Calculated Fermi velocity and density of states near the Fermi level of crystals that contain tantalum

SIESTA calculations with WC supplied the Fermi velocity and density of states near the Fermi level of the 11 crystals that contain tantalum tabulated below. All structures were first relaxed with PBEsol. Being fixed by the formula, the mean atomic mass is listed for reference and was not calculated.

| crystal | structure | mean Fermi velocity (×10⁵ m/s) | mean atomic mass (u) | DOS within 0.2 eV of the Fermi level (states/eV per atom) |
|---|---|---|---|---|
| TaCo3 | Cu3Au type | 2.6 | 89.44 | 1.0 |
| ZrTaCN | P3m1 | 5.2 | 74.55 | 0.2 |
| TaCo2Rh | P4/mmm | 3.1 | 100.43 | 0.9 |
| ZrTa2 | I4/mmm | 3.7 | 151.04 | 1.3 |
| TiTaCN | P3m1 | 4.4 | 63.71 | 0.3 |
| Ta2RuW | P4/mmm | 3.8 | 161.70 | 0.4 |
| HfTaCN | P3m1 | 5.1 | 96.36 | 0.2 |
| TaSiC2 | P3m1 | 3.4 | 58.26 | 0.5 |
| TaVC2 | P-6m2 | 4.5 | 63.98 | 0.6 |
| TiTaC2 | R-3m | 6.8 | 63.21 | 0.3 |
| TaMoN2 | P-3m1 | 6.2 | 76.23 | 0.4 |

The 6 crystals that contain carbon have a mean density of states near the Fermi level of 0.3 states/eV per atom. The others average 0.8 states/eV per atom. A higher density of states near the Fermi level goes, on the whole, with a lower Fermi velocity. ZrTa2 runs against this tendency: its density of states near the Fermi level of 1.3 states/eV per atom is higher than that of TaCo2Rh (0.9 states/eV per atom), yet its Fermi velocity, 3.7 ×10⁵ m/s, is higher than the 3.1 ×10⁵ m/s of TaCo2Rh. Another exception is formed by TaVC2 and Ta2RuW, since TaVC2 combines the higher density of states near the Fermi level (0.6 states/eV per atom, versus 0.4 states/eV per atom for Ta2RuW) with a Fermi velocity that is higher (4.5 ×10⁵ m/s, versus 3.8 ×10⁵ m/s).